For 9 crystals that contain silicon, the mean nearest-neighbour distance and electron mean free path at 300 K were calculated with PBEsol, using the unnamed code. The results are given in the following table.

| crystal | structure | mean nearest-neighbour distance (Å) | electron mean free path at 300 K (nm) |
|---|---|---|---|
| CoNiSi2 | P4/mmm | 2.3926 | 3.6 |
| Zr3MoSi2 | Fmm2 | 2.6722 | 4.2 |
| ZrTa2MoSi2 | Fmm2 | 2.5997 | 4.6 |
| TiTaSiC3 | Imm2 | 2.0738 | 5.2 |
| HfTaSi | Fmmm | 2.6427 | 5.4 |
| Ta2Si | CdI2 type | 2.5498 | 6.1 |
| PtSi2 | Pnnm | 2.3856 | 7.9 |
| TiSi | Pnma | 2.4676 | 16.1 |
| ZrTaNbSi6 | P2 | 2.5909 | 16.9 |

The longest electron mean free path at 300 K in the table is that of ZrTaNbSi6, at 16.9 nm, and the shortest is that of CoNiSi2, at 3.6 nm. No clear connection between the electron mean free path at 300 K and the mean nearest-neighbour distance is apparent in these data.